Using VASP with PBEsol, we computed the maximum gap near the Fermi level, change in volume per atom and maximum atomic spin moment of 10 antimony-doped crystals. The table gives the values.

| crystal | crystal structure | defect | max. gap near the Fermi level (eV) | change in volume (%) | max. spin moment of an atom (μB) |
|---|---|---|---|---|---|
| SnS2 | I-42d | Sb-doped, cell of 30 atoms | 0.981 | 0.918 | 0.123 |
| CsAuTe | Pmma | Sb-doped, −2.4% biaxial strain in the (001) plane, cell of 24 atoms | 0.683 | 0.381 | 0.216 |
| Cs2MnCl4 | I4/mmm | Sb-doped, cell of 28 atoms | 0.752 | 5.238 | 4.357 |
| MgF2 | P4_2/mnm | Sb-doped, cell of 24 atoms | 3.346 | 7.935 | 0.354 |
| Zr2SiGeO8 | P-4m2 | Sb-doped, cell of 24 atoms | 2.901 | −4.215 | 0.214 |
| K2HgO2 | I4/mmm | Sb-doped, cell of 25 atoms | 1.178 | 0.841 | 0.179 |
| La2SiO5 | P2_1/c | Sb-doped, cell of 32 atoms | 2.241 | 3.009 | 0.231 |
| Be3CdSe3S | R3m | Sb-doped, cell of 32 atoms | 1.507 | 2.631 | 0.212 |
| SiGeO4 | I-4 | Sb-doped, cell of 30 atoms | 2.405 | 2.196 | 0.230 |
| K2PdCl4 | P4/mmm | Sb-doped, cell of 28 atoms | 1.671 | 1.776 | 0.314 |

The largest change in volume per atom in the table was found for Sb-doped MgF2, at 7.935 %. The smallest change in volume per atom was that of Sb-doped Zr2SiGeO8, at −4.215 %. There was a general trend in the table for the maximum atomic spin moment to be larger when the change in volume per atom was larger. An exception to this was found in Sb-doped SnS2 compared with Sb-doped Zr2SiGeO8: 0.918 % against −4.215 % for the change in volume per atom, which is larger for Sb-doped SnS2, but 0.123 μB against 0.214 μB for the maximum atomic spin moment, which is smaller for Sb-doped SnS2.